**Crystals of space group I-4m2: volume per atom, density and formation energy**

This table covers 14 crystals of space group I-4m2. It gives their volume per atom, density and formation energy, calculated with PET-MAD-S 1.6. The program was UPET 0.3.1. The mean atomic mass is not a calculated result. It follows from the formula.

```
crystal	volume per atom (Å³)	mean atomic mass (u)	density (g/cm³)	formation energy (eV/atom)
LaAlTe3	37.49	109.74	4.86	-1.11
YSc2AlGa4N8	12.83	37.30	4.83	-1.09
YAlIn2N4	12.19	50.19	6.84	-0.67
Al5As3P2	21.94	42.16	3.19	-0.66
Hg3Pb2Se5	33.38	141.10	7.02	-0.32
CsAlH4	19.82	27.32	2.29	-0.23
PbBi2Te4	36.66	162.22	7.35	-0.23
Ga2InB2P5	17.37	43.08	4.12	-0.21
GeBiSbS4	23.92	75.94	5.27	-0.20
SnBi2Te2S2	29.79	122.28	6.82	-0.18
SnSb2Te2S2	28.42	97.36	5.69	-0.06
AlGa2Sb2As	21.84	80.81	6.14	0.07
SnAs2Te2S2	25.34	83.98	5.50	0.12
Si3Ge5Pb2	25.24	86.18	5.67	0.16
```

In most cases a higher mean atomic mass goes with a higher density. This is a tendency, not a law. An exception: LaAlTe3 has a higher mean atomic mass than YAlIn2N4 (109.74 u against 50.19 u). Its density is lower all the same (4.86 g/cm³ against 6.84 g/cm³).

The atoms of LaAlTe3 are heavier on average, yet LaAlTe3 is less dense than YAlIn2N4. The reason is volume. The volume per atom is 37.49 Å³ for LaAlTe3 and 12.19 Å³ for YAlIn2N4. Density is mean atomic mass over volume per atom, so the larger volume decides it. The density increases step by step in SnAs2Te2S2 5.50 g/cm³, SnSb2Te2S2 5.69 g/cm³, SnBi2Te2S2 6.82 g/cm³. Only one element changes, down the group.